For 13 crystals that contain gallium, we calculated the formation energy, transverse speed of sound, mean nearest-neighbour distance and estimated Vickers hardness with MACE-MPA-0, using MACE. The results are collected in the table below.

```
crystal             formation energy (eV/atom)  transverse speed of sound (km/s)  mean nearest-neighbour distance (Å)  estimated Vickers hardness (GPa)
GaIn3Sb4 (Cm)                          −0.1270                             1.907                                2.775                               3.0
Ga3InSb4 (P-43m)                       −0.1431                             2.072                                2.717                               3.5
AlGa2InSb4 (Pmm2)                      −0.1481                             2.125                                2.702                               3.5
Ga4Sb3As (P-43m)                       −0.1928                             2.233                                2.587                               4.0
AlGaInSbAs2 (C2)                       −0.2628                             2.307                                2.560                               3.9
Ga8Sb3As3P2 (P3m1)                     −0.2506                             2.430                                2.496                               4.4
Al3Ga4As7 (Cm)                         −0.4105                             2.770                                2.477                               5.2
GaIn5As5N (Cm)                         −0.1403                             2.036                                2.458                               3.4
AlGa4As4P (Imm2)                       −0.4010                             2.841                                2.440                               5.6
AlGa3In2AsP5 (Cm)                      −0.3619                             2.932                                2.432                               5.4
AlGa5AsP5 (Cm)                         −0.2849                             2.912                                2.328                               5.1
GaN (zinc blende)                      −0.5227                             4.055                                1.965                              14.8
Al2GaN3 (Cmc2_1)                       −1.1513                             5.067                                1.912                              16.1
```

As a rule, though not without exceptions, the crystals with the higher estimated Vickers hardnesses also show the higher transverse speeds of sound. Compared with AlGaInSbAs2, Ga4Sb3As has a higher estimated Vickers hardness (4.0 GPa versus 3.9 GPa) but a transverse speed of sound that is lower (2.233 km/s versus 2.307 km/s), contrary to the general tendency.

The transverse speed of sound ranges from 1.907 km/s for GaIn3Sb4 to 5.067 km/s for Al2GaN3. Averaged over the 3 crystals that contain nitrogen, the transverse speed of sound is 3.719 km/s. For the remaining crystals, the average is 2.453 km/s.